This table covers 16 crystals of two elements. The columns give Fermi velocity, minimum optical phonon frequency and mean nearest-neighbour distance, calculated with PBEsol using Quantum ESPRESSO.

| crystal | structure | mean Fermi velocity (×10⁵ m/s) | min. optical phonon at Γ (cm⁻¹) | mean nearest-neighbour distance (Å) |
|---|---|---|---|---|
| Cu3Sb | Fm-3m | 6.5 | 84 | 2.6526 |
| Ni2Pd | P-3m1 | 2.6 | 101 | 2.4748 |
| MnFe3 | Cmmm | 3.0 | 109 | 2.4045 |
| NbMo3 | Cu3Au type | 3.8 | 119 | 2.8373 |
| ZrAg | P4/nmm | 5.0 | 129 | 2.8784 |
| AlPd3 | Cu3Au type | 3.5 | 131 | 2.7239 |
| PtRh2 | Immm | 4.1 | 131 | 2.6928 |
| Fe3N | P-6m2 | 2.2 | 131 | 2.0490 |
| Al2Cu | Immm | 10.8 | 142 | 2.6682 |
| GaCu3 | Cu3Au type | 10.9 | 159 | 2.5663 |
| NiMo | WC type | 4.4 | 159 | 2.6164 |
| PtGe2 | fluorite | 7.5 | 166 | 2.5941 |
| VAl3 | I4/mmm | 2.2 | 221 | 2.6414 |
| Li2Sc | I4/mmm | 2.6 | 234 | 2.8667 |
| TiAl | P4/mmm | 3.7 | 272 | 2.7963 |
| Be2B | antifluorite | 9.6 | 500 | 1.9717 |

The Fermi velocity and the minimum optical phonon frequency show no clear relation in this table. For the minimum optical phonon frequency, Cu3Sb marks the low end of the table and Be2B the high end.